Net spin moment per atom and bulk modulus of crystals with the cubic perovskite structure

Here we look at 7 crystals with the cubic perovskite structure. For each one, the net spin moment per atom and bulk modulus were calculated with r2SCAN, using the unnamed code.

```
crystal,net moment per atom (μB),bulk modulus (GPa)
MnHgO3,0.610,202.2
BaRuO3,0.459,172.2
RuPbO3,0.423,187.0
CaRuO3,0.415,193.8
TiBiO3,0.053,191.9
RbMnF3,0.000,71.8
KMnF3,0.000,72.1
```

The bulk modulus ranges from 71.8 GPa for RbMnF3 up to 202.2 GPa for MnHgO3. In most cases, a crystal whose bulk modulus is higher also has a larger net spin moment per atom. Not every pair follows this. The net spin moment per atom of CaRuO3 (0.415 μB) is smaller than that of BaRuO3 (0.459 μB), even though CaRuO3 has a higher bulk modulus, 193.8 GPa against 172.2 GPa. The mean bulk modulus is 115.4 GPa for the 3 crystals that contain manganese, and 186.2 GPa for those that do not. The bulk modulus of CaRuO3 is 193.8 GPa, very close to the 191.9 GPa of TiBiO3. Their net spin moment per atom, on the other hand, is quite different, at 0.415 μB and 0.053 μB.